This table contains 11 crystals of two elements and their density and minimum optical phonon frequency, each calculated with MACE-MPA-0 in MACE 0.3.16.

```
crystal   structure  density (g/cm³)  min. optical phonon at Γ (cm⁻¹)
GeO2         P6_222              3.5                              -87
Ta2Ag3       I4/mmm             12.9                               52
CrRe2         P-3m1             16.5                               60
LuIn3    Cu3Au type              8.9                               83
FePd3          C2/m             10.5                               94
Ga2Fe        P4/mmm              7.3                               96
ZrO2         P2_1/c              5.5                               96
Co3Ag        I4/mmm              9.3                              102
V7Pt          Im-3m              8.4                              106
FeCo7          Fmmm              8.8                              125
IrRu5           R32             13.8                              140
```

At 140 cm⁻¹, the minimum optical phonon frequency of IrRu5 is the highest in the set. That of GeO2, -87 cm⁻¹, is the lowest. Within this set, the minimum optical phonon frequency does not follow the density in any clear way.

In the table of phonon frequencies, a negative value represents an imaginary frequency, which indicates that the structure is not stable in this form.